Density of states near the Fermi level and distance to the site's neighbours in point defects in crystals that contain sulfur

This table holds density of states near the Fermi level and distance to the site's neighbours of 10 point defects in crystals that contain sulfur. Each value is an rVV10 result from the unnamed code.

```
crystal,crystal structure,defect,DOS within 0.4 eV of the Fermi level (states/eV per atom),mean distance to neighbours (Å)
TaS2,R3m,"P-doped, cell of 24 atoms",0.5,2.4853
TiS2,CdI2 type,25% Br,0.7,2.6703
NbSn2Se3S3,P3m1,"As-doped, cell of 36 atoms",0.3,2.6206
Hf3Te2S4,P3m1,"Ta-doped, cell of 36 atoms",0.3,2.5408
Sb2AsS2,C2/m,"C-doped, cell of 30 atoms",0.1,2.1059
NbS3,P-1,"Ta-doped, cell of 32 atoms",0.2,2.5802
Hf2TeSeS2,P3m1,"Lu-doped, cell of 24 atoms",0.2,2.7313
VPt3S8,P-3m1,"Bi-doped, cell of 36 atoms",0.4,2.6939
NbS2,CdI2 type,"N-doped, cell of 27 atoms",0.5,2.0239
PdS2,Pbca,"Cl-doped, cell of 24 atoms",0.3,2.5874
```

The distance to the site's neighbours ranges from 2.0239 Å for N-doped NbS2 to 2.7313 Å for Lu-doped Hf2TeSeS2. In this table, density of states near the Fermi level and distance to the site's neighbours show no clear relation.